### A table of volume per atom and density for crystals that contain tungsten

The volume per atom and density shown below were not measured but calculated, with PET-MAD-S 1.6+D3(BJ) in UPET 0.3.1, for 10 crystals that contain tungsten. The mean atomic mass is listed only for comparison, since it can be found from the formula without any calculation.

```
crystal,mean atomic mass (u),volume per atom (Å³),density (g/cm³)
WTeSe (P6_3mc),130.14,22.817,9.47
W3MoTe3Se4S (Pm),114.85,22.115,8.62
WMo3Se8 (Pmm2),91.95,20.732,7.37
W2Se3S (P3m1),106.11,20.004,8.81
W2Se3S (Cm),106.11,19.996,8.81
W4Se5S3 (P3m1),102.20,19.651,8.64
WMoSe2S2 (P-3m1),83.64,19.234,7.22
WMoSe2S2 (Pm),83.64,19.052,7.29
WMoSeS3 (Cm),75.82,18.531,6.79
W2MoGe6 (C222),99.93,14.674,11.31
```

The mean atomic mass and the density generally go up together here: where the mean atomic mass is higher, the density is usually higher too. We should not expect the rule to hold for every pair. For W3MoTe3Se4S and W2MoGe6, the mean atomic mass values are 114.85 u and 99.93 u, so W3MoTe3Se4S has the higher one, but the density values are 8.62 g/cm³ and 11.31 g/cm³, and the density of W3MoTe3Se4S is lower. The atoms of W3MoTe3Se4S weigh more than those of W2MoGe6, yet W3MoTe3Se4S is less dense. The explanation lies in the space they occupy: each atom of W3MoTe3Se4S has 22.115 Å³, while in W2MoGe6 it has 14.674 Å³. Since density is mean atomic mass over volume per atom, the extra room outweighs the extra mass. Averaged over the 7 crystals that contain sulfur, the density is 8.03 g/cm³. For all the other crystals, the average is 9.38 g/cm³. If we sort the table by density, W2MoGe6 comes out on top with 11.31 g/cm³, and WMoSeS3 sits at the bottom with 6.79 g/cm³.